## Results for point defects in crystals that contain germanium: distance to the site's neighbours and change in volume per atom

Below are 13 point defects in crystals that contain germanium. Their distance to the site's neighbours and change in volume per atom come from PBEsol calculations run in the unnamed plane-wave code.

```
crystal,crystal structure,defect,mean distance to neighbours (Å),change in volume (%)
ScAgGe,P-62m,"Ga-doped, cell of 54 atoms",2.70,0.0
Si5Ge5SnC,Pm,"Sb-doped, cell of 24 atoms",2.62,3.4
Zn2GeSnAs4,I-4,"In-doped, cell of 40 atoms",2.60,-0.3
Ni4Pt4Si5Ge3,Pm,"Cu-doped, cell of 32 atoms",2.59,0.7
Si2Ge3Sn,P3m1,"Mg-doped, cell of 48 atoms",2.53,-0.9
Ge,diamond,"As-doped, cell of 54 atoms",2.51,0.7
ZnCu2GeS4,I-42m,3.12% Cl,2.49,0.8
Si12Ge3Sn,Cm,"P-doped, cell of 48 atoms",2.34,-0.6
SiGeSn2O8,Cmm2,"Nb-doped, cell of 48 atoms",2.03,-0.1
CaGe2O5,Pbam,"Ga-doped, cell of 32 atoms",1.92,0.9
Sc2Ge2O7,C2/m,"Ga-doped, cell of 33 atoms",1.83,0.5
In2Ge2O7,Fd-3m,"Si-doped, cell of 44 atoms",1.80,-1.2
GeO2,P3_121,"H-doped, cell of 27 atoms",1.78,1.7
```

Of the crystals in the table, Ga-doped ScAgGe has the largest distance to the site's neighbours, 2.70 Å, and H-doped GeO2 the smallest, 1.78 Å. Knowing the change in volume per atom of a crystal in this set says little about its distance to the site's neighbours.